**Calculated minimum optical phonon frequency and elastic constant C12 of crystals of space group R3m that contain sulfur**

Each row gives the calculated minimum optical phonon frequency and elastic constant C12 of one of 9 crystals of space group R3m that contain sulfur (PET-OMat-S, UPET 0.3.1).

| crystal | min. optical phonon at Γ (cm⁻¹) | C12 (GPa) |
|---|---|---|
| NbCu3Se3S | 74.7 | 20.0 |
| Zn3Cd5Se7S | 19.1 | 34.3 |
| Mg5Hg3Se4S4 | 16.2 | 36.3 |
| GeSnSeS | 62.7 | 21.5 |
| TiSn3Te4S4 | 39.5 | 20.4 |
| Zn2TeS | 45.3 | 32.8 |
| ZnHg3Se3S | 20.3 | 35.0 |
| Mg3Cd2TeS4 | 28.9 | 38.1 |
| Mg4CdTeS4 | 30.1 | 36.5 |

In most pairs of crystals, the one with the higher minimum optical phonon frequency has the lower elastic constant C12. Mg4CdTeS4 goes against this: its minimum optical phonon frequency is higher than that of Zn3Cd5Se7S (30.1 cm⁻¹ against 19.1 cm⁻¹), yet its elastic constant C12 is higher (36.5 GPa against 34.3 GPa). A further exception concerns Mg3Cd2TeS4 and Mg5Hg3Se4S4. Although the minimum optical phonon frequency of Mg3Cd2TeS4 is higher (28.9 cm⁻¹ against 16.2 cm⁻¹), its elastic constant C12 is higher (38.1 GPa against 36.3 GPa). Of all entries, Mg3Cd2TeS4 has the highest elastic constant C12, at 38.1 GPa, while NbCu3Se3S has the lowest, at 20.0 GPa. For the 3 crystals that contain magnesium, the elastic constant C12 averages 37.0 GPa. For the others it averages 27.3 GPa.